Calculated band gaps of crystals of three elements

Using GPAW and PBE0@PBE, we calculated the band gaps for 9 crystals of three elements, and the table shows the results. The atomic positions and cell shapes come from an earlier relaxation with PBEsol. The mean atomic mass is simply worked out from the formula, not calculated like the other properties.

| crystal | mean atomic mass (u) | band gap (eV) |
|---|---|---|
| HfHgO3 (R-3c) | 85 | 3.6 |
| Rb2Sn2O3 (R-3m) | 65 | 2.3 |
| Al3InAs4 (Pm) | 62 | 2.6 |
| ZnSiAs2 (I-42d) | 61 | 2.4 |
| Ca3AsF3 (Pm-3m) | 36 | 4.0 |
| SnSiO4 (Cmmm) | 35 | 4.8 |
| AgNO3 (R3c) | 34 | 4.1 |
| BaLiH3 (cubic perovskite) | 29 | 3.9 |
| CaCO3 (R-3c) | 20 | 8.0 |

Of all the crystals here, CaCO3 has the largest band gap (8.0 eV) and Rb2Sn2O3 the smallest (2.3 eV). Look down the table and a trend appears: crystals whose mean atomic mass is higher usually have a band gap that is smaller. The trend does not hold for HfHgO3 and ZnSiAs2. With 85 u against 61 u, HfHgO3 is the one whose mean atomic mass is higher, but its band gap is larger (3.6 eV against 2.4 eV).